**Crystals with the rock-salt structure and their calculated Debye temperature, density and Young's modulus**

The Debye temperature, density and Young's modulus of 15 crystals with the rock-salt structure are listed in the table below. All values were calculated at the PET-OMat-S level with UPET.

| crystal | elastic Debye temperature (K) | density (g/cm³) | Young's modulus (GPa) |
|---|---|---|---|
| TlI | 90.4 | 6.09 | 14.97 |
| CsF | 163.5 | 4.41 | 25.86 |
| CdTe | 185.8 | 6.90 | 52.48 |
| RbF | 221.8 | 3.67 | 34.33 |
| SnAs | 275.9 | 6.60 | 96.83 |
| SnO | 289.7 | 6.67 | 88.42 |
| BeSe | 421.5 | 4.90 | 117.77 |
| ZnO | 451.9 | 6.61 | 152.08 |
| LuN | 469.0 | 11.68 | 314.83 |
| TaC | 523.2 | 14.28 | 452.38 |
| NbC | 652.6 | 7.62 | 382.32 |
| CoH | 697.6 | 7.88 | 300.65 |
| ScN | 869.1 | 4.25 | 361.86 |
| VC | 960.7 | 5.80 | 511.70 |
| SiC | 1260.2 | 3.98 | 559.53 |

The lowest density is obtained for RbF, with 3.67 g/cm³, and the highest for TaC, with 14.28 g/cm³. For the crystals in the table, the Young's modulus gives no clear indication of the density. In the series VC 5.80 g/cm³, NbC 7.62 g/cm³, TaC 14.28 g/cm³, only one element changes, moving down a group of the periodic table, and the density increases at each step.